# Band gap and formation energy of crystals that contain calcium

The following table holds calculated values. It gives the band gap and formation energy for 11 crystals that contain calcium. The calculations used PBE in ABINIT 10.8.3. The mean atomic mass is fixed by the composition. It was not calculated.

\begin{tabular}{lrrrr}
\hline
crystal & structure & mean atomic mass (u) & band gap (eV) & formation energy (eV/atom) \\
\hline
BaCaZr2O6 & Amm2 & 45.6 & 3.39 & -3.2056 \\
Ca2ZrTiO6 & P4mm & 31.5 & 3.08 & -3.1255 \\
CaTi2PbO6 & Amm2 & 43.9 & 2.34 & -2.7155 \\
CaMgS2 & R-3m & 32.1 & 2.77 & -1.7812 \\
SrCa2BiP & P4/mmm & 81.5 & 0.00 & -0.9305 \\
Ca2HN & P-3m1 & 23.8 & 1.70 & -0.7316 \\
CaOsS3 & I4/mcm & 65.3 & 0.00 & -0.6732 \\
Ca3Ga3Ge2SnH3 & R3 & 49.7 & 0.43 & -0.4060 \\
BaCaGa8 & Cmmm & 73.5 & 0.00 & -0.3938 \\
CaAl2Si2 & P-3m1 & 30.0 & 0.00 & -0.3069 \\
BaCaAl7Ga & P2 & 43.6 & 0.00 & -0.2284 \\
\hline
\end{tabular}

As a rule, a higher formation energy goes with a smaller band gap in this table. Ca3Ga3Ge2SnH3 and SrCa2BiP go against this tendency. The formation energy of Ca3Ga3Ge2SnH3 is higher, at -0.4060 eV/atom against -0.9305 eV/atom. Yet its band gap is larger, at 0.43 eV against 0.00 eV.